### Band gaps of crystals of space group P2_1/m

Below are 8 crystals of space group P2_1/m. Their band gaps were calculated with LDA. The program was VASP. These calculations start from structures relaxed with rVV10. The mean atomic mass is not a result of the calculations. It follows from the formula. With LDA, calculated band gaps usually come out below the measured values.

```
crystal  mean atomic mass (u)  band gap (eV)
Ge2SeS                   64.1           0.96
ZnGeO2                   42.5           0.98
GeSnTe                  106.3           0.00
PbSeO3                   66.8           2.66
Sn2Te                   121.7           0.00
ZrMoTe4                 116.3           0.00
Ge2Te                    91.0           0.00
ZnSnO2                   54.0           1.25
```

The band gap and the mean atomic mass tend to move in opposite directions. There may be exceptions. An exception is PbSeO3. Its band gap of 2.66 eV is larger than the 0.98 eV of ZnGeO2. Its mean atomic mass of 66.8 u is higher than the 42.5 u of ZnGeO2. The mean band gap is 0.00 eV for the 4 crystals that contain tellurium. It is 1.46 eV for the others.